What follows is a set of 12 point defects in crystals that contain nitrogen, with the distance to the site's neighbours and change in volume per atom of each worked out by calculation with PET-OMat-S in UPET 0.3.1.

| crystal | crystal structure | defect | mean distance to neighbours (Å) | change in volume (%) |
|---|---|---|---|---|
| BN | Cmc2_1 | C-doped, +1.6% biaxial strain in the (11-20) plane, cell of 32 atoms | 1.585 | 0.46 |
| Si3GeSn2N8 | Pm | 12.5% C | 1.956 | 2.32 |
| AlN | wurtzite | 4.17% O | 1.973 | −0.28 |
| GaAl3N4 | P3m1 | Zn-doped, cell of 32 atoms | 2.014 | 0.62 |
| HfAlN | Pmn2_1 | 12.5% C | 2.027 | 0.17 |
| Al5Ga3N8 | Pm | Sn-doped, cell of 32 atoms | 2.077 | 2.32 |
| Ta2NbN3 | Amm2 | 6.67% O | 2.274 | 0.26 |
| ZrTa2Nb3N6 | Amm2 | 8.33% O | 2.287 | 0.41 |
| HfWN2 | P-6m2 | 25% Zr | 2.340 | 0.53 |
| Hf2NbCN2 | Pmm2 | 25% O | 2.371 | 0.94 |
| Sc2AlN3 | Immm | 6.67% Si, −1.5% biaxial strain in the (001) plane | 2.373 | 2.93 |
| Zr8C3N5 | Cm | 10% O | 2.393 | 0.16 |

There is no obvious pattern linking the distance to the site's neighbours to the change in volume per atom in this set. The distance to the site's neighbours of Si3GeSn2N8 with 12.5% C (1.956 Å) is close to that of AlN with 4.17% O (1.973 Å), but the change in volume per atom is not: 2.32 % for Si3GeSn2N8 with 12.5% C, −0.28 % for AlN with 4.17% O.